Calculated work function, density of states near the Fermi level and maximum atomic spin moment of films that contain cobalt

The table below covers 7 films that contain cobalt. For each one it gives the work function, density of states near the Fermi level and maximum atomic spin moment as I computed them with r2SCAN+rVV10 in VASP 6.6.1. All geometries had been relaxed with PBE before I ran these calculations.

| crystal | crystal structure | film | work function (eV) | DOS within 0.2 eV of the Fermi level (states/eV per atom) | max. spin moment of an atom (μB) |
|---|---|---|---|---|---|
| Fe4Co(001) | I4/mmm | 7.1 Å | 3.84 | 1.07 | 3.149 |
| Fe3Co2Ni(010) | Cmmm | 5.8 Å | 4.89 | 0.80 | 3.141 |
| Fe3Co(110) | Fm-3m | 6.0 Å | 4.93 | 0.71 | 2.991 |
| CoPd3(111) | Cu3Au type | 4.5 Å | 5.07 | 1.14 | 2.312 |
| CoPd(10-10) | R-3m | 3.9 Å | 4.66 | 0.70 | 2.230 |
| Co3Ir(0001) | P6_3/mmc | 8.2 Å | 5.17 | 0.56 | 2.043 |
| HfCoSi(110) | – | 8 Å, Co at the surface | 3.84 | 0.67 | 0.002 |

- CoPd3(111) has the highest density of states near the Fermi level in the table at 1.14 states/eV per atom, and Co3Ir(0001) has the lowest density of states near the Fermi level at 0.56 states/eV per atom.
- In general, the maximum atomic spin moment and the density of states near the Fermi level go up together here. Where the maximum atomic spin moment is larger, the density of states near the Fermi level tends to be higher too.
- It doesn't hold for every pair. For Fe3Co2Ni(010) I get a maximum atomic spin moment of 3.141 μB and a density of states near the Fermi level of 0.80 states/eV per atom, for CoPd3(111) a maximum atomic spin moment of 2.312 μB and a density of states near the Fermi level of 1.14 states/eV per atom, so Fe3Co2Ni(010) has the larger maximum atomic spin moment but its density of states near the Fermi level is lower.
- With a maximum atomic spin moment of 3.149 μB for Fe4Co(001) and 3.141 μB for Fe3Co2Ni(010), the two are close, yet the density of states near the Fermi level comes out at 1.07 states/eV per atom and 0.80 states/eV per atom.